## Band gap and volume per atom of crystals of space group Imm2

Here we collect the band gap and volume per atom of 15 crystals of space group Imm2. Every value was calculated with PBEsol, using VASP.

```
crystal         band gap (eV)  volume per atom (Å³)
LaScAl2O6                 3.7                10.210
TaNbC2                    0.0                11.337
CoPt                      0.0                12.932
B3SbP2                    0.5                13.382
Al6InAs2N5                0.0                13.816
Si3Ge2C                   0.0                16.816
Na2LiLu3Rh3Sb3            0.2                18.094
Al2GaIn2P5                1.4                22.194
Li2GeSe3                  0.6                23.173
Mg2Pb3SeS4                0.7                23.192
Cd5SeS4                   0.8                25.451
Ga2InSbAs2                0.0                26.307
Ga3Sb2As5                 0.3                26.547
GaIn4Sb3As2               0.0                30.661
Cd4HgTe5                  0.3                34.292
```

Taking the 3 crystals that contain aluminium on their own, their band gap averages 1.7 eV. For the remaining crystals the mean is 0.3 eV. The band gap does not follow the volume per atom in any obvious way across this set of crystals.